Crystals of space group P-6m2 compared by volume per atom, density and minimum direct gap

The rows hold 12 crystals of space group P-6m2. Their volume per atom, density and minimum direct gap are calculated values, obtained with vdW-DF-cx in SIESTA 5.4.2. Mean atomic mass comes from the formula alone, not from the calculations.

```
crystal   mean atomic mass (u)  volume per atom (Å³)  density (g/cm³)  minimum direct gap (eV)
CdZnS2                    60.5                25.375             3.96                    0.224
GaInSe2                   85.6                27.173             5.23                    0.415
SiGe                      50.4                21.932             3.81                    0.512
ZnSnS2                    62.1                26.803             3.84                    0.708
CaInH2N                   34.2                19.971             2.84                    0.741
CsCdHCO3                  43.8                15.471             4.70                    0.837
RbCdHCO3                  37.0                14.189             4.33                    1.098
Sc3GaN4                   32.6                12.846             4.21                    1.221
KCdHCO3                   30.4                13.249             3.81                    1.404
GaBN2                     27.1                11.993             3.76                    1.876
CdAgHCO3                  40.2                11.998             5.56                    2.154
KCaCO3F                   22.6                14.252             2.63                    4.643
```

Volume per atom and minimum direct gap run in opposite directions, as a rule. A larger volume per atom mostly comes with a smaller minimum direct gap. Compare KCaCO3F with Sc3GaN4. The volume per atom is 14.252 Å³ for KCaCO3F and 12.846 Å³ for Sc3GaN4. The minimum direct gap is 4.643 eV and 1.221 eV. So KCaCO3F has the larger volume per atom and yet the larger minimum direct gap. At the top for minimum direct gap stands KCaCO3F, with 4.643 eV. At the bottom stands CdZnS2, with 0.224 eV.